Results for films with (001) faces: electron affinity, minimum direct gap and ionisation energy

Calculations with HSE06, carried out in VASP, provide the electron affinity, minimum direct gap and ionisation energy of the 8 films with (001) faces listed below. All crystal structures had been relaxed with PBE before the present calculations were made.

```
crystal	crystal structure	film	electron affinity (eV)	minimum direct gap (eV)	ionisation energy (eV)
GaN(001)	rock salt	6.4 Å	4.6	2.3	5.213
ZnWO4(001)	P2/c	7.5 Å	4.5	4.4	8.723
TiO2(001)	I4_1/amd	12.1 Å	4.4	3.1	7.149
Si(001)	diamond	9.6 Å, H-capped	3.5	2.0	5.547
Ge(001)	diamond	11.5 Å, H-capped	3.5	1.5	5.035
PbS(001)	rock salt	9.0 Å	3.3	1.5	4.883
Na2InCuP2(001)	P-4m2	21.3 Å	1.8	0.8	2.585
HfO2(001)	I4_1/amd	5.3 Å	1.8	5.2	6.890
```

Of the crystals in the table, ZnWO4(001) has the highest ionisation energy, at 8.723 eV, and Na2InCuP2(001) has the lowest, at 2.585 eV. As a rule, though not without exceptions, the crystals with the larger minimum direct gap are also those with the higher ionisation energy. One exception is GaN(001), compared with Si(001). Although the minimum direct gap of GaN(001) is larger (2.3 eV against 2.0 eV), its ionisation energy (5.213 eV) is lower than that of Si(001) (5.547 eV). A mean ionisation energy of 7.587 eV is obtained for the 3 crystals that contain oxygen, against 4.653 eV for all others.